**Calculated volume per atom, density and maximum atomic spin moment across crystals of space group Immm**

Here are 10 crystals of space group Immm with their volume per atom, density and maximum atomic spin moment. None of these numbers were measured. They come from PBEsol calculations run in VASP.

```
crystal    volume per atom (Å³)  density (g/cm³)  max. spin moment of an atom (μB)
FeCoNi5Pt                 11.18           11.202                               2.9
MnCo5NiPt                 11.24           11.138                               2.9
TaFe2B4                    8.38            9.512                               0.9
Mn3Ga4                    13.61            7.733                               2.9
Zr3V2N5                   10.69            6.921                               1.1
Mn3B4                      7.73            6.388                               1.6
Ti2CrN3                    9.01            5.827                               2.0
Mn3Al4                    13.45            4.810                               2.5
Mg2VO3                     9.34            4.373                               2.3
Ca2FeO3                   12.12            4.202                               2.3
```

The maximum atomic spin moment climbs steadily in the series Mn3B4 1.6 μB, Mn3Al4 2.5 μB, Mn3Ga4 2.9 μB. Each step replaces one element with the next one down the same group. The volume per atom and the maximum atomic spin moment tend to rise together. Where the volume per atom is larger, the maximum atomic spin moment is usually larger too. The tendency does not hold for Zr3V2N5 and Ti2CrN3. With 10.69 Å³ against 9.01 Å³, Zr3V2N5 has the larger volume per atom, but with 1.1 μB against 2.0 μB, its maximum atomic spin moment is smaller.